Below are the band gap and Young's modulus for 7 crystals that contain selenium, calculated with r2SCAN as implemented in VASP.

```
crystal               band gap (eV)  Young's modulus (GPa)
Cu2Se (antifluorite)            0.0                  15.16
GaHgSbSe (R3m)                  0.0                  62.77
TlCuSe2 (P-4m2)                 0.0                  50.10
HgAl2Se4 (spinel)               0.9                  73.41
Cd4SeS3 (Amm2)                  1.3                  45.38
Al2CdSe4 (spinel)               2.0                  76.83
Ca5Se4S (Immm)                  2.5                  90.68
```

Crystals with a higher Young's modulus tend to have a larger band gap as well, though the trend is not strict. This does not hold for GaHgSbSe and Cd4SeS3: the Young's modulus of GaHgSbSe is higher (62.77 GPa compared with 45.38 GPa), but its band gap is smaller, 0.0 eV against 1.3 eV.